**Crystals of three elements, with mean nearest-neighbour distance and density**

Given below are mean nearest-neighbour distance and density of 16 crystals of three elements, as calculated with MACE-MPA-0 using MACE. The mean atomic mass column is fixed by composition and is not a result of the calculations.

```
crystal	structure	mean nearest-neighbour distance (Å)	density (g/cm³)	mean atomic mass (u)
SiP2O7	P2_1/c	1.554	3.4	20
TiFeH2	Cmmm	1.843	5.9	26
MgTi2O4	Cmcm	2.050	4.3	26
HfSn2O6	P-3m1	2.192	8.6	57
AlBAs2	R3m	2.204	4.1	47
Sr3Zr2O7	I4/mmm	2.222	5.0	46
GaBSb2	P3m1	2.397	5.7	81
Al2InP3	Pmm2	2.414	3.2	44
Si8GeSn3	Cm	2.440	3.8	54
RuGeSe4	Cmmm	2.499	5.9	82
TiTaSi4	Amm2	2.503	6.5	57
Al2CoRu	Heusler	2.540	7.0	53
TaIr2Mo5	P-4m2	2.554	13.9	131
KSe3Cl	R3m	2.659	3.2	62
PdRh7Mo	Imm2	2.674	11.7	103
GaIn6Sb7	R3	2.798	5.4	115
```

Where the mean nearest-neighbour distance is larger, the mean atomic mass is usually higher as well. Compare Al2CoRu (mean nearest-neighbour distance 2.540 Å, mean atomic mass 53 u) with GaBSb2 (mean nearest-neighbour distance 2.397 Å, mean atomic mass 81 u). Al2CoRu has the larger mean nearest-neighbour distance, yet the lower mean atomic mass. GaIn6Sb7 has the largest mean nearest-neighbour distance in the table, at 2.798 Å. SiP2O7 has the smallest, at 1.554 Å. Al2CoRu and TaIr2Mo5 have nearly the same mean nearest-neighbour distance (2.540 Å and 2.554 Å), but their mean atomic mass differs clearly: 53 u against 131 u.